Calculated volume per atom and density of crystals of space group F-43m

For 10 crystals of space group F-43m, the volume per atom and density were computed with PBE using VASP 6.6.1, and the results are collected in the following table. The column of mean atomic mass is given for reference and follows from the formula alone.

| crystal | mean atomic mass (u) | volume per atom (Å³) | density (g/cm³) |
|---|---|---|---|
| Ca4BeBi | 63 | 34.5 | 3.0 |
| NaTmI4 | 117 | 41.8 | 4.6 |
| AlP5 | 30 | 15.2 | 3.3 |
| ZrHfGe4 | 93 | 18.9 | 8.2 |
| TaAuSb4 | 144 | 25.5 | 9.4 |
| DyGaH4 | 39 | 9.5 | 6.9 |
| Cd3Cl2 | 82 | 32.3 | 4.2 |
| Si5Te | 45 | 17.5 | 4.2 |
| W2B5 | 60 | 11.6 | 8.6 |
| Ba8H | 122 | 57.4 | 3.5 |

Of the crystals listed, Ba8H has the largest volume per atom, 57.4 Å³, and DyGaH4 has the smallest volume per atom, 9.5 Å³. The mean atomic masses roughly follow the volumes per atom, with the higher mean atomic masses found mostly among the crystals of larger volume per atom. This does not hold for Ca4BeBi compared with ZrHfGe4. With a larger volume per atom, 34.5 Å³ versus 18.9 Å³, Ca4BeBi nonetheless has a lower mean atomic mass, 63 u versus 93 u.